**Calculated formation energy, density and volume per atom of crystals of space group R-3m**

The formation energy, density and volume per atom of 12 crystals of space group R-3m are listed in the table below. All values were calculated with vdW-DF-C09 in SIESTA.

```
crystal	formation energy (eV/atom)	density (g/cm³)	volume per atom (Å³)
GaAgO2	-1.32	7.68	11.329
Bi2Sb2Se3	-0.30	7.24	29.448
SnPb4S5	-0.74	7.10	25.921
Nb2MoB6	-0.66	7.07	9.042
Bi2Sb2S3	-0.40	6.66	27.001
Sb10Te3	-0.05	6.50	31.471
Sb10Se3	-0.11	6.31	29.454
Sb2Se3	-0.30	5.91	26.985
Ti5C2N3	-1.81	5.27	9.627
Sc2Se3	-1.79	4.63	23.459
LiAsBr4	-0.95	4.59	24.218
NaN3	-0.40	1.89	14.300
```

In most cases, the formation energy is higher where the volume per atom is larger. The tendency does not hold for Sc2Se3 and Nb2MoB6. With a volume per atom of 23.459 Å³, Sc2Se3 exceeds Nb2MoB6 (9.042 Å³), but its formation energy, −1.79 eV/atom, is lower than that of Nb2MoB6, −0.66 eV/atom. A further exception is given by SnPb4S5 and NaN3: SnPb4S5 has the larger volume per atom (25.921 Å³ against 14.300 Å³), yet its formation energy of −0.74 eV/atom is lower than that of NaN3 (−0.40 eV/atom). The 5 crystals that contain antimony have a mean formation energy of −0.23 eV/atom, compared with −1.10 eV/atom for the remaining crystals.